Calculations with PBE+D3(BJ) in VASP were carried out for 8 phosphorus-doped crystals. The resulting change in volume per atom and distance to the site's neighbours are summarized in the table.

| crystal | crystal structure | defect | change in volume (%) | mean distance to neighbours (Å) |
|---|---|---|---|---|
| SnSeS | Cm | P-doped, cell of 24 atoms | −3.51 | 2.61 |
| Sb2S3 | C2/m | P-doped, cell of 30 atoms | −2.64 | 2.60 |
| Ga2TeSe | R3m | P-doped, −0.5% biaxial strain in the (0001) plane, cell of 28 atoms | −2.27 | 2.37 |
| HfSe2 | CdI2 type | P-doped, cell of 27 atoms | −2.01 | 2.52 |
| Ga3InSe3S | P3m1 | P-doped, cell of 32 atoms | −1.97 | 2.33 |
| WTeSe | P6_3mc | P-doped, cell of 24 atoms | −1.35 | 2.41 |
| BiSbTe2S | R3m | P-doped, cell of 35 atoms | −0.84 | 2.88 |
| ZrSnS4 | P2/m | P-doped, cell of 24 atoms | −0.17 | 2.47 |

The largest change in volume per atom in the table is found for P-doped ZrSnS4 (−0.17 %), and the smallest change in volume per atom for P-doped SnSeS (−3.51 %). Within this set, the change in volume per atom cannot be inferred from the distance to the site's neighbours, as no clear trend connects the two.